Comparison of point defects in crystals that contain tin by maximum shift of a host atom and outward shift of the neighbours

The table below lists the maximum shift of a host atom and outward shift of the neighbours of 10 point defects in crystals that contain tin. All values were calculated with SevenNet-0+D3(BJ) in SevenNet 0.13.0.

| crystal | crystal structure | defect | max. shift of a host atom (Å) | mean outward shift of neighbours (Å) |
|---|---|---|---|---|
| Sn4Se3S5 | Cm | Se vacancy (site 2 of 3), cell of 23 atoms | 0.844 | -0.017 |
| ZnCdSn2O6 | R3 | O vacancy (4-fold site), cell of 39 atoms | 0.265 | -0.006 |
| ZnSnO3 | R32 | O vacancy (site 1 of 2), cell of 39 atoms | 0.251 | 0.019 |
| BaSn2PbO6 | Amm2 | Pb-on-Sn antisite, cell of 30 atoms | 0.223 | 0.062 |
| Zr2Sn2Se3S5 | Cm | Se-on-Sn antisite (next to 5 S and 1 Se), cell of 24 atoms | 0.216 | -0.038 |
| MgZnSn2O6 | R3 | Zn vacancy, cell of 39 atoms | 0.165 | 0.107 |
| Si2Ge3SnN8 | Pm | Ge vacancy (site 2 of 3), cell of 27 atoms | 0.157 | 0.008 |
| Sn2Se3S | P3m1 | S-on-Sn antisite (next to 6 Se), cell of 24 atoms | 0.147 | -0.041 |
| SnS2 | CdI2 type | S-on-Sn antisite, cell of 27 atoms | 0.092 | -0.090 |
| Si4SnC5 | R3m | C vacancy (site 5 of 5), cell of 29 atoms | 0.057 | 0.040 |

Of all entries, the Zn vacancy in MgZnSn2O6 has the largest outward shift of the neighbours (0.107 Å) and the S-on-Sn antisite in SnS2 has the smallest outward shift of the neighbours (-0.090 Å). In this table the outward shift of the neighbours and the maximum shift of a host atom show no clear relation to each other.